## Band gap, density and volume per atom of crystals of space group Cmc2_1

So what's in the table: 9 crystals of space group Cmc2_1, with band gap, density and volume per atom for each, worked out using r2SCAN in the unnamed code.

| crystal | band gap (eV) | density (g/cm³) | volume per atom (Å³) |
|---|---|---|---|
| Al2GaP3 | 2.010 | 2.9 | 20.473 |
| Ag2CS3 | 0.499 | 4.6 | 19.552 |
| Ga3P2N | 1.880 | 4.7 | 16.784 |
| Ga3Sb2As | 0.206 | 5.5 | 26.698 |
| CuPtAsS2 | 0.000 | 7.5 | 17.501 |
| LaTaO4 | 3.885 | 7.8 | 13.685 |
| VMo2N3 | 0.000 | 8.3 | 9.537 |
| CrMo2N3 | 0.000 | 8.4 | 9.385 |
| RuMo2N3 | 0.000 | 9.3 | 9.970 |

The largest volume per atom in the table belongs to Ga3Sb2As, at 26.698 Å³, and the smallest to CrMo2N3, at 9.385 Å³. Crystals with a larger volume per atom mostly have a lower density.

One exception is Ga3Sb2As against Ag2CS3: Ga3Sb2As has the larger volume per atom (26.698 Å³ versus 19.552 Å³), but its density is higher, 5.5 g/cm³ versus 4.6 g/cm³. Why is Ga3Sb2As denser than Ag2CS3 when its atoms take up more room? The mean atomic mass of Ga3Sb2As is 88 u, compared with 54 u for Ag2CS3, and that heavier mass more than makes up for the larger volume per atom. The 3 crystals that contain molybdenum have a mean volume per atom of 9.631 Å³, the rest 19.116 Å³.